## Band gap and effective electron mass in a set of crystals that contain phosphorus

Below you'll find band gap and effective electron mass of 9 crystals that contain phosphorus, as calculated with r2SCAN+rVV10 in VASP. All calculations start from structures already relaxed with r2SCAN+D3(BJ). Unlike the other columns, the mean atomic mass follows from the formula alone.

| crystal | structure | band gap (eV) | mean atomic mass (u) | electron mass (mₑ) |
|---|---|---|---|---|
| NaSbP2Se6 | C2 | 1.408 | 68.05 | 0.676 |
| AlB3PN3 | P3m1 | 0.893 | 16.55 | 0.387 |
| AlB7P8 | Fmm2 | 0.771 | 21.90 | 0.300 |
| Al4B4PN7 | Pmm2 | 1.815 | 17.51 | 0.582 |
| Al3PN2 | Amm2 | 1.037 | 23.32 | 0.254 |
| CuSbP2Se6 | C2 | 1.052 | 72.11 | 0.600 |
| AuSbP2Se6 | C2 | 1.240 | 85.45 | 0.701 |
| AgSbP2Se6 | C2 | 1.234 | 76.54 | 0.642 |
| B3PN2 | Amm2 | 1.011 | 15.24 | 0.267 |

Of all entries, AuSbP2Se6 shows the largest effective electron mass, 0.701 mₑ, and Al3PN2 the smallest, 0.254 mₑ. In general, a higher mean atomic mass comes with a larger effective electron mass in this table. Compare Al3PN2 with AlB3PN3: Al3PN2 has the higher mean atomic mass, 23.32 u against 16.55 u, while its effective electron mass of 0.254 mₑ is smaller than the 0.387 mₑ of AlB3PN3. For the 4 entries that contain selenium, the mean effective electron mass comes to 0.655 mₑ. The remaining crystals average 0.358 mₑ.

These results say nothing about whether all the crystals can be made, and some of them exist only on paper.